## Values of density of states near the Fermi level and volume per atom for crystals of space group P3m1 that contain tin

The table below lists the density of states near the Fermi level and volume per atom of 9 crystals of space group P3m1 that contain tin, calculated with LDA in SIESTA 5.4.2. Values of the mean atomic mass come from the chemical formula alone and are not outputs of the calculations.

| crystal | DOS within 0.2 eV of the Fermi level (states/eV per atom) | mean atomic mass (u) | volume per atom (Å³) |
|---|---|---|---|
| Ge3Sn | 0.07 | 84.1 | 25.52 |
| Si3Ge2SnC2 | 0.09 | 46.5 | 16.67 |
| Si3Ge4Sn | 0.09 | 61.7 | 22.87 |
| Ge3Sn4Pb | 0.14 | 112.5 | 30.43 |
| W2SnS6 | 0.15 | 75.4 | 18.27 |
| WSnTe3Se | 0.37 | 127.4 | 26.10 |
| Sn2SeS3 | 0.39 | 68.8 | 21.78 |
| Ti3Ge2SnC2 | 0.50 | 53.9 | 16.82 |
| HfSnSO | 0.66 | 86.3 | 17.49 |

Values of the volume per atom extend from 30.43 Å³ in the case of Ge3Sn4Pb to 16.67 Å³ in the case of Si3Ge2SnC2. As a rule, though with some exceptions, the mean atomic mass is higher for crystals whose volume per atom is larger. The tendency does not hold for Si3Ge4Sn and HfSnSO: Si3Ge4Sn has the larger volume per atom of the two, 22.87 Å³ against 17.49 Å³, but its mean atomic mass, 61.7 u, is lower than that of HfSnSO, 86.3 u.